This section collects density of states near the Fermi level and maximum shift of a host atom for 18 point defects in crystals that contain platinum. All values are my own PBE+D3(BJ) results from VASP 6.6.1.

```
crystal      crystal structure                                                                      defect  DOS within 0.4 eV of the Fermi level (states/eV per atom)  max. shift of a host atom (Å)
Pt3Se5S                   P3m1                                            O interstitial, cell of 37 atoms                                                      0.214                           0.49
PtSe2                CdI2 type  H interstitial, +1.5% biaxial strain in the (0001) plane, cell of 28 atoms                                                      0.278                           0.46
TiPtMo2S8                 P3m1                            S-on-Mo antisite (site 1 of 2), cell of 36 atoms                                                      0.408                           0.29
Pt2SnSe6                 P-3m1                                                Sn vacancy, cell of 35 atoms                                                      0.351                           0.27
Pt2Sn2Se7S                P3m1                         Pt vacancy (next to 3 S and 3 Se), cell of 35 atoms                                                      0.328                           0.26
Pt2Te3                    R-3m                                           Pt interstitial, cell of 31 atoms                                                      0.344                           0.23
PtTe2                CdI2 type                                           Pt interstitial, cell of 28 atoms                                                      0.432                           0.21
Pt3Te2Se4                P-3m1                        Pt vacancy (next to 3 Se and 3 Te), cell of 35 atoms                                                      0.360                           0.21
PtSnSe3S                  P3m1                                         Sn-on-Pt antisite, cell of 24 atoms                                                      0.155                           0.17
Pt2TeS3                   P3m1                                          S-on-Te antisite, cell of 24 atoms                                                      0.220                           0.16
Pt4Te4Se3S                P3m1                                           Cu interstitial, cell of 37 atoms                                                      0.376                           0.15
Pt2TeSe2S                   Pm                                  Se vacancy (site 1 of 2), cell of 23 atoms                                                      0.360                           0.15
PtIrO4                   P-3m1                                  O vacancy (next to 3 Ir), cell of 23 atoms                                                      0.347                           0.14
HfPtSe3S                  P3m1                                         Pt-on-Hf antisite, cell of 24 atoms                                                      0.184                           0.13
TaPtSe2S2                P-3m1                                                Ta vacancy, cell of 23 atoms                                                      0.322                           0.11
Pt3TeSe2S3                  Cm                                  Se vacancy (site 2 of 2), cell of 26 atoms                                                      0.295                           0.09
Pt4Te2Se3S3                 Pm                                  Se vacancy (site 2 of 3), cell of 23 atoms                                                      0.317                           0.09
PtSeS                     C2/m                                                 S vacancy, cell of 35 atoms                                                      0.254                           0.09
```

I see no clear relation between maximum shift of a host atom and density of states near the Fermi level in this table.